This table collects our PET-OMat-S results for the minimum optical phonon frequency, elastic constant C11 and bulk modulus of 11 crystals that contain aluminium. We run all calculations in UPET.

| crystal | structure | min. optical phonon at Γ (cm⁻¹) | C11 (GPa) | bulk modulus (GPa) |
|---|---|---|---|---|
| AlCu2Mo3 | P4/mmm | 82.6 | 314.1 | 191 |
| TiAl2W3C2 | P3m1 | 58.1 | 299.3 | 184 |
| La2MnAlO6 | P4/mmm | 57.8 | 289.1 | 164 |
| AlCoNi | P3m1 | 127.3 | 255.2 | 150 |
| Sc4AlGa3N8 | P3m1 | 54.7 | 242.1 | 149 |
| AlCo2Cu2 | I4/mmm | 163.2 | 194.9 | 159 |
| Al2CoNi | R3m | 110.6 | 185.7 | 129 |
| AlCo2Ag2As | P3m1 | 87.5 | 173.1 | 91 |
| TiAlCu | I4mm | 182.7 | 168.0 | 123 |
| LaTiAl4 | P6/mmm | 116.3 | 142.6 | 74 |
| Al4In | I4/mmm | 32.5 | 84.7 | 59 |

Sorting the rows by bulk modulus shows that the elastic constant C11 mostly grows along with it, so a higher bulk modulus tends to mean a higher elastic constant C11. AlCo2Cu2 and AlCoNi go against this tendency. The bulk modulus of AlCo2Cu2 is higher (159 GPa against 150 GPa), yet its elastic constant C11 is lower (194.9 GPa against 255.2 GPa). Calculations of this kind do not show whether all of these crystals can be made, and some exist only on paper.